**Table of elastic constant C11, Poisson's ratio and volume per atom for crystals of space group P-3m1**

The table lists the elastic constant C11, Poisson's ratio and volume per atom of 6 crystals of space group P-3m1, which we calculate with PBE+D3(BJ) in Quantum ESPRESSO. Unlike the other columns, the mean atomic mass follows directly from the formula.

```
crystal,C11 (GPa),Poisson's ratio,volume per atom (Å³),mean atomic mass (u)
Li2MgO2,248,0.187,8.290,14.04
MgH2O2,166,0.198,7.966,11.66
ZnH2O2,145,0.266,8.145,19.88
CdH2O2,110,0.291,9.966,29.28
GaInS2,88,0.257,23.766,62.17
MgB2F8,86,0.198,12.182,17.99
```

The elastic constant C11 tends to fall as the volume per atom rises: where the volume per atom is larger, the elastic constant C11 is mostly lower. Li2MgO2 and MgH2O2 go against this tendency. The volume per atom of Li2MgO2 is larger (8.290 Å³ against 7.966 Å³), yet its elastic constant C11 is higher (248 GPa against 166 GPa).